Calculations with PBEsol in VASP gave the formation energy, electronic permittivity, effective electron mass and effective hole mass of 6 crystals that contain bismuth. These values are collected in the table.

```
crystal	structure	formation energy (eV/atom)	electronic relative permittivity	electron mass (mₑ)	hole mass (mₑ)
Mg3BiH3	Pm-3m	0.331	7.63	0.196	0.5
NbBiO4	I4_1/amd	-2.112	5.29	0.479	0.6
GaBiO3	Cm	-1.627	5.70	0.366	0.8
NbBiO4	P2/c	-2.229	7.00	1.054	0.9
AlBiO3	R-3c	-2.195	7.08	0.439	1.0
Ba2BiSbCl2O4	Amm2	-2.156	4.26	0.740	3.1
```

Where the effective electron mass is larger, the formation energy is mostly lower. NbBiO4 (I4_1/amd) is an exception. Its effective electron mass is larger than that of AlBiO3, 0.479 mₑ against 0.439 mₑ. Yet its formation energy is higher, −2.112 eV/atom against −2.195 eV/atom.